Values of lattice parameter a and lattice parameter b in crystals of space group Pbcn

Below you will find 6 crystals of space group Pbcn, each with its lattice parameter a and lattice parameter b as calculated in SIESTA with PBEsol.

```
crystal  a (Å)   b (Å)
CaCl2    6.224  7.5488
SnO2     4.829  5.7554
Mo2C     4.707  6.0219
TiO2     4.538  5.5023
MgH2     4.470  5.4216
GeO2     4.339  5.3824
```

There is a tendency for a larger lattice parameter b to go with a larger lattice parameter a. It is a tendency, not a strict rule. An example that does not fit is Mo2C, whose lattice parameter b of 6.0219 Å is larger than the 5.7554 Å of SnO2, while its lattice parameter a, at 4.707 Å, is smaller than the 4.829 Å of SnO2. The lattice parameter a is largest for CaCl2 (6.224 Å) and smallest for GeO2 (4.339 Å).